**Calculated electron affinity and band gap of sheets that contain iodine**

GPAW calculations with HSE06@PBE gave the electron affinity and band gap of the 11 sheets that contain iodine tabulated below. Before these calculations, each structure was relaxed with PBE+D3(BJ).

```
crystal            form  electron affinity (eV)  band gap (eV)
YIO            2 layers                    2.22            4.6
CdGeI4         3 layers                    3.65            2.6
Li4I2O         2 layers                    1.14            5.5
BiI3           2 layers                    3.71            3.1
LiIO4          2 layers                    5.65            4.0
CdI2           4 layers                    3.64            3.2
BiSbSe2I2  single layer                    4.28            2.1
LaIO       single layer                    1.84            5.3
SrPbI2Br2      2 layers                    3.58            3.5
NbI2O      single layer                    3.86            1.6
MgHgI4     single layer                    3.85            2.9
```

The band gap ranges from 1.6 eV for NbI2O to 5.5 eV for Li4I2O. Where the band gap is larger, the electron affinity is mostly smaller. Against this, LiIO4 has a larger band gap than CdGeI4 (4.0 eV against 2.6 eV) but a larger electron affinity (5.65 eV against 3.65 eV).